This table collects gap between filled and empty levels and maximum atomic spin moment for 9 point defects in crystals that contain chlorine, all obtained from HSE06 calculations in VASP. Before these calculations, all structures had been relaxed with PBEsol.

```
crystal,crystal structure,defect,gap between filled and empty levels (eV),max. spin moment of an atom (μB)
RbNiCl3,P6_3/mmc,"Li-doped, cell of 30 atoms",0.19,1.568
RbCl,rock salt,"Rb interstitial, cell of 33 atoms",0.00,0.007
CsLi2Cl3,Cmcm,"Cd-doped, cell of 24 atoms",1.26,0.299
Li4BrCl3,C2/m,"Br interstitial, +3% biaxial strain in the (001) plane, cell of 33 atoms",1.86,0.402
RbKTiCl6,F-43m,"Rb interstitial, cell of 37 atoms",0.29,0.480
LiCl,rock salt,"Cl vacancy, cell of 31 atoms",1.62,0.018
ScTeCl,–,"8.33% Si, sheet",1.50,0.236
PbCl2,–,"12.5% Te, sheet",0.64,0.414
WPCl,–,"P-on-Cl antisite, sheet, cell of 36 atoms",0.53,0.193
```

The gap between filled and empty levels ranges from 0.00 eV for the Rb interstitial in RbCl to 1.86 eV for the Br interstitial in Li4BrCl3. Sorting by gap between filled and empty levels gives no clear ordering of the maximum atomic spin moment. For the 3 crystals that contain rubidium, the mean gap between filled and empty levels is 0.16 eV, compared with 1.24 eV for the others.